For 15 point defects in crystals that contain zirconium, the table lists the defect formation energy and maximum shift of a host atom as computed with MACE-MPA-0. I ran all calculations in MACE 0.3.16.

\begin{tabular}{lrrrr}
\hline
crystal & crystal structure & defect & defect formation energy (eV) & max. shift of a host atom (Å) \\
\hline
Zr2Ti3 & Cm & Zr vacancy (next to 6 Ti and 6 Zr), cell of 29 atoms & 2.005 & 1.37 \\
ZrTa2C3 & Immm & B interstitial, cell of 31 atoms & 3.154 & 0.44 \\
ZrRuP & P-62m & P-on-Ru antisite, cell of 27 atoms & 1.252 & 0.34 \\
ZrBe5 & P6/mmm & Zr vacancy, cell of 53 atoms & 3.587 & 0.21 \\
Zr2HfTiO8 & I-4 & Cu interstitial, cell of 25 atoms & 3.774 & 0.21 \\
ZrHfNb2O8 & P422 & Hf-on-Nb antisite, cell of 24 atoms & -3.952 & 0.20 \\
ZrHfNbN3 & Imm2 & Zr vacancy, cell of 29 atoms & 2.449 & 0.17 \\
ZrNbC2 & R-3m & C vacancy, cell of 27 atoms & 0.612 & 0.13 \\
Zr3CN2 & I4/mmm & Zr vacancy (next to 1 C and 5 N), cell of 29 atoms & 4.205 & 0.13 \\
ZrHf2TiO8 & P-42m & Li interstitial, cell of 25 atoms & 0.237 & 0.12 \\
ZrHfC2 & R-3m & C vacancy, cell of 27 atoms & 1.124 & 0.11 \\
ZrHf5N6 & P2/m & Hf vacancy (site 1 of 3), cell of 23 atoms & 2.370 & 0.10 \\
Zr4C3N & Pm-3m & Zr vacancy (next to 6 C), cell of 31 atoms & 7.781 & 0.07 \\
ZrHfMo4 & F-43m & Mo vacancy, cell of 23 atoms & 2.499 & 0.04 \\
ZrHf6InN8 & Fm-3m & N vacancy (next to 6 Hf), cell of 31 atoms & 3.017 & 0.03 \\
\hline
\end{tabular}

- The maximum shift of a host atom ranges from 0.03 Å for the N vacancy in ZrHf6InN8 to 1.37 Å for the Zr vacancy in Zr2Ti3.
- Within this table, the defect formation energy and the maximum shift of a host atom appear to be unrelated.
- Averaged over the 3 crystals that contain titanium, the maximum shift of a host atom is 0.57 Å. The remaining crystals average 0.16 Å.